Crystals of space group Amm2 that contain oxygen: band gap and volume per atom

This report covers 9 crystals of space group Amm2 that contain oxygen. Their band gap and volume per atom were obtained from PBE calculations carried out with the unnamed code. The mean atomic mass in the table is not a result of the calculations but follows directly from the formula.

```
crystal	band gap (eV)	volume per atom (Å³)	mean atomic mass (u)
MnO	0.84	10.9	35.47
HfO2	3.72	11.0	70.16
SrTiO3	1.84	12.2	36.70
Nb2SiO3	0.00	14.1	43.65
Na3MgBiO4	2.25	14.3	40.69
Ta2NbO4	0.00	16.0	74.11
Sn2TeO3	0.00	17.6	68.84
Al3Bi2O	0.00	23.9	85.82
SnBi2O5	2.09	29.6	77.08
```

Among these crystals, MnO has the smallest volume per atom, 10.9 Å³, while SnBi2O5 has the largest volume per atom, 29.6 Å³. A larger volume per atom is usually found in the crystals with a higher mean atomic mass, although not in every case. The tendency does not hold for HfO2 and Na3MgBiO4. The mean atomic mass of HfO2 is higher, 70.16 u compared with 40.69 u, but its volume per atom, 11.0 Å³, is smaller than that of Na3MgBiO4, 14.3 Å³. The 3 crystals that contain bismuth have a mean volume per atom of 22.6 Å³, the others one of 13.6 Å³.